### Computed transverse speed of sound, maximum zone-centre phonon frequency without LO shift and Young's modulus for crystals of space group P3m1

The table lists the transverse speed of sound, maximum zone-centre phonon frequency without LO shift and Young's modulus of 12 crystals of space group P3m1. All values were calculated with MACE-MPA-0 in MACE 0.3.16.

```json
[
  {"crystal": "ZrHf2C2N", "transverse speed of sound (km/s)": 4.147, "max. phonon at Γ, no LO shift (cm⁻¹)": 590.8, "Young's modulus (GPa)": 455.51},
  {"crystal": "MgZrN2", "transverse speed of sound (km/s)": 3.791, "max. phonon at Γ, no LO shift (cm⁻¹)": 608.2, "Young's modulus (GPa)": 171.65},
  {"crystal": "TiCrMoN3", "transverse speed of sound (km/s)": 3.074, "max. phonon at Γ, no LO shift (cm⁻¹)": 472.4, "Young's modulus (GPa)": 181.33},
  {"crystal": "TaNbC", "transverse speed of sound (km/s)": 3.036, "max. phonon at Γ, no LO shift (cm⁻¹)": 559.6, "Young's modulus (GPa)": 277.45},
  {"crystal": "Hf3Al2MoN2", "transverse speed of sound (km/s)": 2.829, "max. phonon at Γ, no LO shift (cm⁻¹)": 381.5, "Young's modulus (GPa)": 202.62},
  {"crystal": "Ga6As3P2N", "transverse speed of sound (km/s)": 2.473, "max. phonon at Γ, no LO shift (cm⁻¹)": 527.8, "Young's modulus (GPa)": 77.76},
  {"crystal": "TaNb5N6", "transverse speed of sound (km/s)": 2.335, "max. phonon at Γ, no LO shift (cm⁻¹)": 526.1, "Young's modulus (GPa)": 120.31},
  {"crystal": "MgCuSeS", "transverse speed of sound (km/s)": 1.695, "max. phonon at Γ, no LO shift (cm⁻¹)": 343.7, "Young's modulus (GPa)": 29.81},
  {"crystal": "Cd6TeSe3S2", "transverse speed of sound (km/s)": 1.610, "max. phonon at Γ, no LO shift (cm⁻¹)": 250.5, "Young's modulus (GPa)": 35.76},
  {"crystal": "ZnHgSe2", "transverse speed of sound (km/s)": 1.586, "max. phonon at Γ, no LO shift (cm⁻¹)": 187.4, "Young's modulus (GPa)": 43.79},
  {"crystal": "ZnCoTe2", "transverse speed of sound (km/s)": 1.572, "max. phonon at Γ, no LO shift (cm⁻¹)": 199.3, "Young's modulus (GPa)": 38.84},
  {"crystal": "GaInBi2", "transverse speed of sound (km/s)": 1.289, "max. phonon at Γ, no LO shift (cm⁻¹)": 155.0, "Young's modulus (GPa)": 31.20}
]
```

There is a clear tendency here. Where the transverse speed of sound is higher, the maximum zone-centre phonon frequency without LO shift is usually higher too. TiCrMoN3 and Ga6As3P2N are an exception. TiCrMoN3 has a higher transverse speed of sound than Ga6As3P2N (3.074 km/s and 2.473 km/s), but a lower maximum zone-centre phonon frequency without LO shift (472.4 cm⁻¹ and 527.8 cm⁻¹). Averaged over the 6 crystals that contain nitrogen, the maximum zone-centre phonon frequency without LO shift is 517.8 cm⁻¹. For the others it is 282.6 cm⁻¹. The maximum zone-centre phonon frequency without LO shift is highest for MgZrN2 (608.2 cm⁻¹) and lowest for GaInBi2 (155.0 cm⁻¹).